**Longitudinal speed of sound, transverse speed of sound and band gap of crystals that contain indium**

This table collects calculated values for 6 crystals that contain indium. The properties shown are longitudinal speed of sound, transverse speed of sound and band gap, and every value comes from LDA calculations in VASP.

```
crystal    structure  longitudinal speed of sound (km/s)  transverse speed of sound (km/s)  band gap (eV)
In2Ni3Au      P6/mmm                                 4.4                              2.15          0.000
InPt3     Cu3Au type                                 4.4                              2.07          0.000
ScInCu2      Heusler                                 5.0                              2.64          0.000
InN        rock salt                                 6.2                              3.54          0.233
InCuO2      P6_3/mmc                                 5.5                              2.43          0.520
GaInN2        Pmn2_1                                 6.3                              3.40          0.567
```

As a rule, crystals with a higher longitudinal speed of sound also have a larger band gap, though the rule does not hold in every case. We can see an exception when we compare InN with InCuO2. InN has the higher longitudinal speed of sound (6.2 km/s against 5.5 km/s), and yet its band gap of 0.233 eV is smaller than the 0.520 eV of InCuO2. As a rule, band gaps from LDA come out smaller than the measured values.